**Calculated density of states near the Fermi level, maximum atomic spin moment and degree of spin polarisation near the Fermi level for a set of crystals of three elements**

I calculated the density of states near the Fermi level, maximum atomic spin moment and degree of spin polarisation near the Fermi level of 13 crystals of three elements with PBE in FLEUR MaX-R8.1. The results are in the table. The geometries come from a prior relaxation with PBEsol. For completeness: the mean atomic mass is derived from the formula alone.

| crystal | DOS within 0.2 eV of the Fermi level (states/eV per atom) | mean atomic mass (u) | max. spin moment of an atom (μB) | degree of spin polarisation (%) |
|---|---|---|---|---|
| ErAl2Ge2 (P-3m1) | 3.405 | 73.30 | 2.38 | 95 |
| Dy2NiIr (Heusler) | 6.705 | 143.98 | 4.80 | 93 |
| CoNi2Pd3 (Amm2) | 1.444 | 82.60 | 2.04 | 79 |
| Al2Co3Ni (Amm2) | 0.867 | 48.24 | 1.61 | 60 |
| In4CoCu3 (P3m1) | 0.700 | 88.61 | 1.32 | 44 |
| FePdB (Ima2) | 0.638 | 57.69 | 2.30 | 42 |
| ZrVN2 (P4/mmm) | 0.709 | 42.55 | 0.98 | 41 |
| Mn2Fe5Co (Amm2) | 1.115 | 56.00 | 2.18 | 37 |
| Co2Cu2Ru (I4/mmm) | 0.967 | 69.21 | 1.59 | 32 |
| Mn2GaB2 (Cmmm) | 0.595 | 40.24 | 0.35 | 29 |
| Mn2NiO3 (P-3m1) | 0.974 | 36.09 | 4.10 | 26 |
| Al4CoCu3 (P3m1) | 0.530 | 44.69 | 1.05 | 23 |
| ZrRu2N3 (I4/mmm) | 0.525 | 55.90 | 0.49 | 7 |

Of the crystals in the table, Dy2NiIr has the largest maximum atomic spin moment, 4.80 μB, and Mn2GaB2 the smallest maximum atomic spin moment, 0.35 μB. Crystals with a larger maximum atomic spin moment mostly have a higher density of states near the Fermi level as well, though not without exceptions. Compare FePdB with Co2Cu2Ru: maximum atomic spin moment 2.30 μB against 1.59 μB, density of states near the Fermi level 0.638 states/eV per atom against 0.967 states/eV per atom. The maximum atomic spin moment of FePdB is larger, and still its density of states near the Fermi level is lower. A further exception is Mn2NiO3 compared with CoNi2Pd3. Mn2NiO3 has the larger maximum atomic spin moment (4.10 μB versus 2.04 μB), while its density of states near the Fermi level of 0.974 states/eV per atom is lower than that of CoNi2Pd3, which is 1.444 states/eV per atom. The mean maximum atomic spin moment is 3.14 μB for the 4 crystals that contain nickel and 1.40 μB for the remainder.